Here we compare 16 crystals of the Cu3Au type by their density of states near the Fermi level and lattice parameter a. All values come from calculations with r2SCAN+rVV10 in VASP 6.6.1.

| crystal | DOS within 0.2 eV of the Fermi level (states/eV per atom) | a (Å) |
|---|---|---|
| ErTl3 | 2.337 | 4.715 |
| InAu3 | 0.295 | 4.176 |
| Li3Hg | 0.342 | 4.097 |
| ZrAl3 | 0.433 | 4.077 |
| Mn3Sn | 1.069 | 4.031 |
| ZrZn3 | 0.612 | 4.022 |
| Pt3Sn | 0.278 | 4.015 |
| InPd3 | 0.753 | 3.990 |
| HfZn3 | 0.573 | 3.980 |
| AgPt3 | 0.846 | 3.959 |
| MnPt3 | 0.702 | 3.902 |
| TiZn3 | 0.739 | 3.868 |
| YNi3 | 0.713 | 3.812 |
| VIr3 | 0.482 | 3.810 |
| MnNi3 | 0.475 | 3.540 |
| Ni3Si | 0.543 | 3.459 |

The lowest density of states near the Fermi level belongs to Pt3Sn (0.278 states/eV per atom), the highest density of states near the Fermi level to ErTl3 (2.337 states/eV per atom). Knowing the density of states near the Fermi level of a crystal in this table tells us little about its lattice parameter a.